# Point defects in crystals that contain tin: calculated change in volume per atom, distance to the site's neighbours and density of states near the Fermi level

This table gives change in volume per atom, distance to the site's neighbours and density of states near the Fermi level for 14 point defects in crystals that contain tin. The values are not measured. They were calculated with PBEsol, using GPAW.

```
crystal     crystal structure                                                               defect  change in volume (%)  mean distance to neighbours (Å)  DOS within 0.4 eV of the Fermi level (states/eV per atom)
Si4GeSn2C5               P3m1                                                             6.25% Bi                 2.785                             2.34                                                        0.2
InAu5Sn6                 C2/m                                                             16.7% Pb                 1.568                             2.94                                                        0.4
SiGe2Sn                  P3m1                                           Sb-doped, cell of 36 atoms                 1.350                             2.73                                                        0.2
Si3GeSnC3                P3m1                                                              8.33% N                 0.334                             2.08                                                        0.2
GeSn                     Pmma                                                             12.5% In                -0.593                             2.68                                                        0.2
Cu3Sn                    Pmmn                                                             16.7% Ag                 5.539                             2.81                                                        0.3
Cu3AuSn4                P-3m1                                                               25% Ge                -3.897                             2.69                                                        0.3
Cu3Au3Sn2                Amm2                                                             16.7% Ag                -0.362                             2.88                                                        0.3
CdSnSe2                P4/mmm                                           Al-doped, cell of 32 atoms                -0.299                             2.68                                                        0.2
Si4SnC                   P3m1  O-doped, −1.6% biaxial strain in the (0001) plane, cell of 24 atoms                -0.805                             2.49                                                        0.2
Ge3Sn                  P6_3mc                                                             4.17% Ga                -0.222                             2.52                                                        0.1
IrSn2                fluorite                                                               25% Sb                 0.493                             2.74                                                        0.3
CuAu2Sn3                P-3m1                                                               25% Ag                -0.161                             2.79                                                        0.3
Ag12Sn3Sb                Pmm2                                                             8.33% Mg                 0.973                             2.97                                                        0.3
```

In general, the distance to the site's neighbours is larger where the density of states near the Fermi level is higher, although there are exceptions. Si3GeSnC3 with 8.33% N and Ge3Sn with 4.17% Ga do not follow this tendency. Si3GeSnC3 with 8.33% N has the higher density of states near the Fermi level (0.2 states/eV per atom against 0.1 states/eV per atom), but its distance to the site's neighbours is smaller (2.08 Å against 2.52 Å). The 3 crystals that contain carbon have a mean distance to the site's neighbours of 2.30 Å. The mean for the other crystals is 2.77 Å. The distance to the site's neighbours is largest for Ag12Sn3Sb with 8.33% Mg, at 2.97 Å, and smallest for Si3GeSnC3 with 8.33% N, at 2.08 Å.